For 11 crystals of space group P6_3mc that contain carbon, we calculated the mean nearest-neighbour distance and lattice parameter c with PBE+D3(BJ) in VASP 6.6.1, and the results are gathered in the table below. We should keep in mind that the mean atomic mass comes from the formula alone, not from the calculations.

```
crystal,mean nearest-neighbour distance (Å),mean atomic mass (u),c (Å)
GePb2C,2.456,125,14.088
TaSbC2,2.099,82,14.339
NbBiC2,2.121,81,14.217
GePbC2,2.064,76,11.611
VBiC2,2.016,71,13.643
SiPbC2,1.976,65,11.399
NbSbC2,2.097,60,14.206
TaPC2,1.859,59,11.569
GeC,1.979,42,15.867
NbPC2,1.854,37,11.650
VPC2,1.828,26,11.044
```

For the lattice parameter c, the two extremes are GeC, at 15.867 Å, and VPC2, at 11.044 Å. Crystals with a larger lattice parameter c mostly have a larger mean nearest-neighbour distance as well, although this is a tendency rather than a strict rule.

An exception appears with GeC and GePb2C. The mean nearest-neighbour distance of GeC is smaller (1.979 Å, against 2.456 Å for GePb2C), even though GeC has the larger lattice parameter c (15.867 Å, against 14.088 Å). A similar case involves NbPC2 and SiPbC2. Comparing the two, NbPC2 has the larger lattice parameter c at 11.650 Å, whereas SiPbC2 has 11.399 Å. Even so, the mean nearest-neighbour distance of NbPC2 is smaller than that of SiPbC2, 1.854 Å against 1.976 Å.